## Density of states near the Fermi level, formation energy, density and mean nearest-neighbour distance of crystals that contain cadmium

Below are 12 crystals that contain cadmium. Their density of states near the Fermi level, formation energy, density and mean nearest-neighbour distance were calculated with PBEsol. The program was GPAW 26.7.0.

```
crystal,structure,DOS within 0.2 eV of the Fermi level (states/eV per atom),formation energy (eV/atom),density (g/cm³),mean nearest-neighbour distance (Å)
Cd2RhW,Heusler,1.9,0.673,12.9,2.777
LaCdCuPt,F-43m,0.5,-0.417,10.5,2.969
Zn2Cd,P6/mmm,0.3,0.115,8.0,2.659
Cd2NF,R-3m,0.2,-0.437,7.6,2.363
Cd3SnTe2Se2,C2/m,0.1,-0.370,7.1,2.859
CdSnTeS,R3m,0.1,-0.351,6.5,2.849
LiCdSn,P6_3/mmc,0.4,-0.192,6.0,2.932
LiCd,Fd-3m,0.3,-0.263,5.5,2.856
CdGeB2C,Pmn2_1,0.2,0.547,5.3,1.933
Ca2CdSb,Amm2,0.3,-0.704,4.5,3.082
Rb2CdSnIBr5,Pmmm,0.0,-1.271,4.2,3.021
Li5Cd2,R-3m,0.4,-0.182,3.5,2.816
```

As a rule, a higher formation energy goes with a smaller mean nearest-neighbour distance in this table. The tendency does not hold for LiCdSn and Cd2NF. The formation energy of LiCdSn is -0.192 eV/atom, that of Cd2NF is -0.437 eV/atom. The mean nearest-neighbour distance of LiCdSn is 2.932 Å, that of Cd2NF is 2.363 Å, so it is larger for LiCdSn. Averaged over the 4 crystals that contain tin, the formation energy is -0.546 eV/atom. Averaged over the others, it is -0.083 eV/atom.